I calculated the distance to the site's neighbours and change in volume per atom of 11 germanium-doped crystals that contain bismuth with r2SCAN, using VASP, and collected the results in the following table.

```
crystal    crystal structure                      defect  mean distance to neighbours (Å)  change in volume (%)
AlBiO3                   R3c  Ge-doped, cell of 40 atoms                           1.9043                 0.586
SrBi2O6                P-31m  Ge-doped, cell of 27 atoms                           1.9070                -3.405
Na3BiO4                 P2/c  Ge-doped, cell of 32 atoms                           1.9353                -2.607
ScAl2BiO6                 R3  Ge-doped, cell of 40 atoms                           2.1483                -1.199
Na3BiSe4               I-43m  Ge-doped, cell of 32 atoms                           2.3702                -2.641
GaIn2BiP2               P3m1  Ge-doped, cell of 24 atoms                           2.4933                -2.772
Rh2Bi           antifluorite  Ge-doped, cell of 24 atoms                           2.5048                -2.577
CaMg2Bi2               P-3m1  Ge-doped, cell of 30 atoms                           2.8927                -1.788
LiBi                  P4/mmm  Ge-doped, cell of 32 atoms                           3.1035                -1.673
NaBi2            cubic Laves  Ge-doped, cell of 24 atoms                           3.1155                -2.152
KBi2             cubic Laves  Ge-doped, cell of 24 atoms                           3.2524                -0.998
```

Of all the crystals in the table, Ge-doped AlBiO3 had the largest change in volume per atom (0.586 %), and Ge-doped SrBi2O6 had the smallest change in volume per atom (-3.405 %). No clear relation between distance to the site's neighbours and change in volume per atom could be seen in this table. With a distance to the site's neighbours of 1.9043 Å, Ge-doped AlBiO3 was almost level with Ge-doped Na3BiO4, which had 1.9353 Å. The change in volume per atom of the two, however, was 0.586 % and -2.607 %, a clear difference.